# Calculated elastic constant C11 and formation energy of crystals of space group R-3m that contain tungsten

We calculated the elastic constant C11 and formation energy of 9 crystals of space group R-3m that contain tungsten with PET-OMat-S, using UPET, and collected the results in the table below.

| crystal | C11 (GPa) | formation energy (eV/atom) |
|---|---|---|
| Ta3W2C5 | 549 | −0.272 |
| ZrTaW2Mo4 | 336 | −0.077 |
| CrW4 | 443 | 0.058 |
| Cr7W6 | 352 | 0.069 |
| MnW3 | 412 | 0.102 |
| Ru3W2 | 429 | 0.155 |
| Ta4W3 | 259 | 0.302 |
| Nb4W3 | 262 | 0.333 |
| CoCuW4 | 264 | 0.884 |

Crystals with a higher elastic constant C11 tend to have a lower formation energy, though not in every case. The trend does not hold for Ru3W2 and ZrTaW2Mo4. The elastic constant C11 is 429 GPa for Ru3W2 and 336 GPa for ZrTaW2Mo4, while the formation energy is 0.155 eV/atom for Ru3W2, which is higher than the −0.077 eV/atom of ZrTaW2Mo4. With elastic constants C11 of 262 GPa and 264 GPa, Nb4W3 and CoCuW4 are almost level, but the formation energy separates them clearly: 0.333 eV/atom against 0.884 eV/atom.